### Computed substitution energy, maximum gap near the Fermi level and distance to the site's neighbours of point defects in crystals that contain antimony

The table below lists the substitution energy, maximum gap near the Fermi level and distance to the site's neighbours of 7 point defects in crystals that contain antimony. All values were calculated with r2SCAN+rVV10 in VASP 6.6.1.

| crystal | crystal structure | defect | substitution energy (eV) | max. gap near the Fermi level (eV) | mean distance to neighbours (Å) |
|---|---|---|---|---|---|
| GeSb2Te4 | R3m | Sn-doped, cell of 28 atoms | −0.37 | 0.26 | 3.09 |
| GeSb4Te7 | P-3m1 | Bi-doped, cell of 48 atoms | −0.30 | 0.36 | 3.13 |
| SnSb2Te2Se2 | R3m | Al-doped, cell of 28 atoms | −0.09 | 0.29 | 2.47 |
| PbSb2Te4 | R-3m | Br-doped, cell of 28 atoms | −0.06 | 0.51 | 3.06 |
| SnSb2Te4 | R-3m | I-doped, cell of 28 atoms | 0.17 | 0.47 | 3.22 |
| GeSb2Te3S | R3m | Bi-doped, cell of 28 atoms | 0.20 | 0.31 | 2.99 |
| GeBiSbTe4 | R3m | P-doped, cell of 28 atoms | 1.08 | 0.56 | 2.71 |

Crystals with a higher substitution energy tended to have a larger maximum gap near the Fermi level as well. Bi-doped GeSb2Te3S and Br-doped PbSb2Te4 went against this. With 0.20 eV, Bi-doped GeSb2Te3S had a higher substitution energy than Br-doped PbSb2Te4, which had −0.06 eV. Even so, the maximum gap near the Fermi level of Bi-doped GeSb2Te3S, 0.31 eV, was smaller than that of Br-doped PbSb2Te4, 0.51 eV. P-doped GeBiSbTe4 came out with the largest maximum gap near the Fermi level, 0.56 eV, and Sn-doped GeSb2Te4 with the smallest maximum gap near the Fermi level, 0.26 eV. The defect energies were for neutral defects, with atoms exchanged with the pure elements.